Table of calculated elastic constant C44, elastic constant C12, lattice parameter c and elastic constant C33: crystals with the wurtzite structure

The table reports elastic constant C44, elastic constant C12, lattice parameter c and elastic constant C33 for 11 crystals with the wurtzite structure. These values were not measured but calculated, with SevenNet-0 in SevenNet 0.13.0.

| crystal | C44 (GPa) | C12 (GPa) | c (Å) | C33 (GPa) |
|---|---|---|---|---|
| AlN | 98.57 | 148 | 5.015 | 325.90 |
| BeS | 43.87 | 67 | 5.632 | 164.59 |
| InN | 42.63 | 91 | 5.804 | 186.15 |
| AlAs | 30.69 | 49 | 6.666 | 125.58 |
| SiGe | 30.22 | 55 | 6.586 | 142.40 |
| AlP | 28.41 | 69 | 6.358 | 149.72 |
| MgS | 20.22 | 41 | 6.535 | 76.87 |
| CdO | 17.60 | 80 | 5.855 | 108.96 |
| AlSb | 16.20 | 40 | 7.215 | 79.92 |
| ZnTe | 13.74 | 35 | 7.158 | 72.20 |
| CuH | 3.27 | 114 | 4.557 | 31.17 |

The lattice parameter c is largest for AlSb (7.215 Å) and smallest for CuH (4.557 Å). In most cases, the elastic constant C12 is lower where the lattice parameter c is larger. Counter to the trend, CdO shows an elastic constant C12 of 80 GPa, which is higher than the 67 GPa found for BeS, even though CdO has the larger lattice parameter c (5.855 Å against 5.632 Å).